# Crystals that contain sulfur, calculated maximum zone-centre phonon frequency without LO shift and band gap

Calculated values of maximum zone-centre phonon frequency without LO shift and band gap for 9 crystals that contain sulfur follow. Method: PBE. Program: GPAW.

```
crystal      structure  max. phonon at Γ, no LO shift (cm⁻¹)  band gap (eV)
LaYS3             P3m1                                   279            2.1
MgZn2Se2S        I-4m2                                   329            1.8
Zn2SeS          Pmn2_1                                   300            1.4
AlInS3             R-3                                   362            1.2
TiTl2As2S6         P-3                                   352            0.8
Ba3ZnP2S        P4/mmm                                   403            0.4
Rb2Na2Se3S3         Cm                                   417            0.3
TiS2             Fd-3m                                   368            0.0
Nb2CS             Imm2                                   535            0.0
```

The maximum zone-centre phonon frequency without LO shift mostly falls as the band gap rises, being lower in crystals whose band gap is larger. The tendency fails for Rb2Na2Se3S3 compared with TiS2: band gap 0.3 eV against 0.0 eV, yet maximum zone-centre phonon frequency without LO shift 417 cm⁻¹ against 368 cm⁻¹, so its maximum zone-centre phonon frequency without LO shift is higher despite its larger band gap.